### Minimum direct gaps across crystals of space group P4/mmm that contain oxygen

The numbers in this table are calculated, not measured: minimum direct gaps for 9 crystals of space group P4/mmm that contain oxygen, from r2SCAN runs in VASP. All geometries had been relaxed with PBE before this step. The mean atomic mass doesn't depend on the calculations at all. It follows from the formula.

<table>
<tr><th>crystal</th><th>minimum direct gap (eV)</th><th>mean atomic mass (u)</th></tr>
<tr><td>NbAlPb2O6</td><td>1.22</td><td>63.0</td></tr>
<tr><td>Ba2SrSn3O9</td><td>1.87</td><td>57.5</td></tr>
<tr><td>Ba2Sn3PbO9</td><td>1.96</td><td>65.5</td></tr>
<tr><td>Na6IBrO2</td><td>2.49</td><td>37.7</td></tr>
<tr><td>La2LuAlO6</td><td>2.71</td><td>57.6</td></tr>
<tr><td>Na2Hf2O5</td><td>2.89</td><td>53.7</td></tr>
<tr><td>La2ScGaO6</td><td>3.36</td><td>48.8</td></tr>
<tr><td>KLaZr2O6</td><td>3.78</td><td>45.6</td></tr>
<tr><td>Li6IClO2</td><td>5.01</td><td>23.6</td></tr>
</table>

Minimum direct gap and mean atomic mass tend to move in opposite directions here: where the minimum direct gap is larger, the mean atomic mass is mostly lower. Compare Na2Hf2O5 with Na6IBrO2: minimum direct gap is 2.89 eV and 2.49 eV, mean atomic mass is 53.7 u and 37.7 u. So Na2Hf2O5 has the larger minimum direct gap but the higher mean atomic mass.